## Point defects in crystals that contain oxygen and their distance to the site's neighbours and change in volume per atom

Each row of the table is one of 8 point defects in crystals that contain oxygen. The columns give the distance to the site's neighbours and change in volume per atom from PET-OMat-S+D3(BJ) calculations. UPET was used for all of them.

| crystal | crystal structure | defect | mean distance to neighbours (Å) | change in volume (%) |
|---|---|---|---|---|
| Li4ZrTiO6 | C2 | 25% Mg | 2.09 | 2.8 |
| MgSnO2 | Pm | Al-doped, cell of 24 atoms | 1.88 | −11.9 |
| NbVZnCdO7 | P1 | Bi-doped, cell of 44 atoms | 2.35 | 2.3 |
| Si2N2O | Cmc2_1 | C-doped, cell of 40 atoms | 1.76 | 0.6 |
| GaCuO2 | Pna2_1 | 12.5% Al | 1.78 | −0.9 |
| Sr3SiO | Pnma | 12.5% P | 2.80 | 4.4 |
| Li2GeO3 | Cmc2_1 | N-doped, cell of 36 atoms | 1.94 | 0.7 |
| ZnCdO2 | P3m1 | Cu-doped, −2.4% biaxial strain in the (0001) plane, cell of 36 atoms | 1.99 | −0.1 |

Crystals with a larger distance to the site's neighbours mostly have a larger change in volume per atom as well. This is a tendency, not a strict rule. An exception appears with Al-doped MgSnO2 and C-doped Si2N2O. Of the two, Al-doped MgSnO2 has the larger distance to the site's neighbours: 1.88 Å versus 1.76 Å. Its change in volume per atom, however, is smaller: −11.9 % versus 0.6 %. The range of the change in volume per atom runs from −11.9 % for Al-doped MgSnO2 to 4.4 % for Sr3SiO with 12.5% P.